**Point defects in crystals that contain silicon: distance to the site's neighbours and change in volume per atom**

This data set holds 7 point defects in crystals that contain silicon with their distance to the site's neighbours and change in volume per atom, all calculated with PBE using CP2K.

```
crystal      crystal structure                                                              defect  mean distance to neighbours (Å)  change in volume (%)
SiGe                       R3m                                                              20% Ga                             2.46                   2.1
Si2Ge                    P-3m1  Bi-doped, +1% biaxial strain in the (0001) plane, cell of 24 atoms                             2.68                   2.0
Si3Ge2Sn2C3                R3m                                                              25% In                             2.59                   1.9
Si5Ge3                    P3m1   P-doped, −3% biaxial strain in the (0001) plane, cell of 32 atoms                             2.37                  -0.2
Si5Ge                   Cmc2_1                                                               25% P                             2.35                  -1.3
Si                     diamond                                                             6.25% P                             2.38                  -1.3
Si3Ge4Sn                    Cm                                                             12.5% C                             2.11                  -7.8
```

Where the change in volume per atom was larger, the distance to the site's neighbours was mostly larger too. An example that did not follow was SiGe with 20% Ga against Bi-doped Si2Ge. The change in volume per atom was 2.1 % for SiGe with 20% Ga and 2.0 % for Bi-doped Si2Ge, yet the distance to the site's neighbours of SiGe with 20% Ga (2.46 Å) was smaller than that of Bi-doped Si2Ge (2.68 Å).